Change in volume per atom and substitution energy across molybdenum-doped crystals

We calculate the change in volume per atom and substitution energy of 10 molybdenum-doped crystals with PBEsol in the unnamed plane-wave code and collect the values in the table below.

```
crystal  crystal structure                      defect  change in volume (%)  substitution energy (eV)
HfO2                P2_1/c  Mo-doped, cell of 24 atoms                -1.020                     5.852
GaN               wurtzite  Mo-doped, cell of 36 atoms                 1.653                     3.740
ZnS            zinc blende  Mo-doped, cell of 32 atoms                 0.387                     3.610
Sn                 diamond  Mo-doped, cell of 32 atoms                -1.089                     3.562
GaP            zinc blende  Mo-doped, cell of 32 atoms                 0.195                     2.441
InP            zinc blende  Mo-doped, cell of 32 atoms                -1.291                     2.011
Hf2TiC3               Cmmm  Mo-doped, cell of 24 atoms                -0.266                     1.426
TaVC2                 R-3m  Mo-doped, cell of 28 atoms                -0.466                     1.325
V2N3                 P-3m1  Mo-doped, cell of 35 atoms                 1.008                     1.158
In2O3                 R-3c  Mo-doped, cell of 40 atoms                -0.087                     0.825
```

The table reveals no clear link between the change in volume per atom and the substitution energy. Mo-doped InP shows the smallest change in volume per atom, -1.291 %, and Mo-doped GaN the largest, 1.653 %.

The defect energies are for neutral defects, with atoms exchanged with the pure elements.